Logged here are 7 crystals that contain nickel with their mean nearest-neighbour distance and density, computed at the PBE level using VASP 6.6.1. The column of mean atomic mass comes from the chemical formula, not from the calculations.

| crystal | mean nearest-neighbour distance (Å) | density (g/cm³) | mean atomic mass (u) |
|---|---|---|---|
| Ni2CuSn (Amm2) | 2.577 | 9.2 | 75 |
| In2Ni3Cu3 (R-3m) | 2.600 | 9.0 | 75 |
| FeCo6Ni7 (P4/mmm) | 2.447 | 8.7 | 59 |
| Ni7PdSi4Ge4 (Pm) | 2.342 | 7.1 | 58 |
| Al2NiRu (P2_1) | 2.462 | 6.6 | 53 |
| Ti2NiCu (P4/nmm) | 2.561 | 6.4 | 54 |
| Co2Ni3Si10 (C2/m) | 2.316 | 4.9 | 38 |

For density, the extremes are Ni2CuSn at 9.2 g/cm³ and Co2Ni3Si10 at 4.9 g/cm³, the former being the highest and the latter the lowest in the set. Where the density is higher, the mean atomic mass is mostly higher as well, though not in every case. Compare Al2NiRu and Ti2NiCu. Although Al2NiRu has the higher density (6.6 g/cm³, with 6.4 g/cm³ for Ti2NiCu), its mean atomic mass is lower, at 53 u against 54 u. Why is Ti2NiCu less dense than Al2NiRu when its atoms are heavier? Its volume per atom is 14.049 Å³, against 13.362 Å³, and that more than cancels the extra mass. Averaged over the 3 crystals that contain copper, the density is 8.2 g/cm³. For the remainder the average is 6.8 g/cm³.